**Crystals of space group P2_1/m compared by Young's modulus, transverse speed of sound and volume per atom**

For 12 crystals of space group P2_1/m, Young's modulus, transverse speed of sound and volume per atom were calculated with SevenNet-l3i5 in SevenNet and are tabulated below.

| crystal | Young's modulus (GPa) | transverse speed of sound (km/s) | volume per atom (Å³) |
|---|---|---|---|
| CsLuSeS | 55 | 1.951 | 30.04 |
| MnCoB2 | 288 | 3.949 | 8.04 |
| Hf2GeN4 | 109 | 2.288 | 14.92 |
| TaNb3N4 | 263 | 3.189 | 11.12 |
| HfTi2N3 | 338 | 3.935 | 10.35 |
| ZrHfS4 | 92 | 2.571 | 20.34 |
| VCo2PdSi2 | 162 | 2.838 | 12.42 |
| SiGeSnN4 | 149 | 3.378 | 13.43 |
| Ni2SiGe | 125 | 2.550 | 12.86 |
| ZrGeO4 | 111 | 2.856 | 11.98 |
| MgMnCo2Ag2 | 95 | 2.127 | 14.59 |
| GeSn2N4 | 109 | 2.708 | 15.77 |

Volume per atom and Young's modulus tend to move in opposite directions across the table. An exception is SiGeSnN4: its volume per atom is larger than that of ZrGeO4 (13.43 Å³ against 11.98 Å³), yet its Young's modulus is higher (149 GPa against 111 GPa). The volume per atom is largest for CsLuSeS, at 30.04 Å³, and smallest for MnCoB2, at 8.04 Å³.